Calculations with MACE-MPA-0 in MACE 0.3.16 gave the mean nearest-neighbour distance, formation energy and Poisson's ratio of 8 crystals of space group Amm2, which are listed in the table. No calculation was needed for the mean atomic mass, which followed from the formula.

```
crystal       mean atomic mass (u)  mean nearest-neighbour distance (Å)  formation energy (eV/atom)  Poisson's ratio
Hf2InTlO6                     77.2                                2.055                       -2.50           0.3023
CaZn3O4                       37.5                                2.029                       -1.86           0.3871
Zn3CdO4                       46.6                                2.015                       -1.43           0.3705
YbZrSi2                       80.1                                2.642                       -0.64           0.2281
La2Al4Ag3Au3                 108.4                                2.787                       -0.52           0.2970
GaIn3P4                       67.3                                2.494                       -0.26           0.3065
Co7Rh                         64.4                                2.464                        0.02           0.3015
Mn3Cu3Sn2                     74.1                                2.642                        0.08           0.2801
```

Across the table, the Poisson's ratio ranged from 0.2281 for YbZrSi2 to 0.3871 for CaZn3O4. Crystals with a higher Poisson's ratio mostly had a smaller mean nearest-neighbour distance. La2Al4Ag3Au3 (Poisson's ratio 0.2970, mean nearest-neighbour distance 2.787 Å) and YbZrSi2 (Poisson's ratio 0.2281, mean nearest-neighbour distance 2.642 Å) did not fit: the crystal with the higher Poisson's ratio had the larger mean nearest-neighbour distance.